The table below lists the density of states near the Fermi level and work function of 9 films that contain copper, all calculated with LDA in VASP. The structures used here come from an earlier relaxation with PBE.

\begin{tabular}{lrrrr}
\hline
crystal & crystal structure & film & DOS within 0.2 eV of the Fermi level (states/eV per atom) & work function (eV) \\
\hline
Y3CuAg(100) & – & 8 Å, Cu at the surface & 1.39 & 3.5 \\
Al4CuRu(100) & I422 & 12.0 Å & 0.52 & 4.3 \\
TiAl4Cu(100) & P4/nmm & 6.1 Å & 0.84 & 4.5 \\
CuAuSb(100) & – & 8 Å, Au at the surface & 0.32 & 4.8 \\
CuAgSb(100) & – & 8 Å, Ag at the surface & 0.40 & 4.8 \\
Ta2AlCu(110) & Pmmm & 9.3 Å & 0.83 & 4.8 \\
Al3CuIr(11-20) & P3m1 & 8.4 Å & 0.39 & 4.9 \\
CoCuSiGe(010) & Pmn2\_1 & 16.9 Å & 0.48 & 5.0 \\
Cu2GeSe3(010) & Imm2 & 5.9 Å & 0.27 & 5.2 \\
\hline
\end{tabular}

- There is a rough trend that the work function is smaller where the density of states near the Fermi level is higher.
- CoCuSiGe(010) and CuAuSb(100) do not follow this. The density of states near the Fermi level of CoCuSiGe(010) is higher (0.48 states/eV per atom versus 0.32 states/eV per atom), but its work function of 5.0 eV is larger than the 4.8 eV of CuAuSb(100).
- The highest density of states near the Fermi level in the table belongs to Y3CuAg(100) (1.39 states/eV per atom), the lowest density of states near the Fermi level to Cu2GeSe3(010) (0.27 states/eV per atom).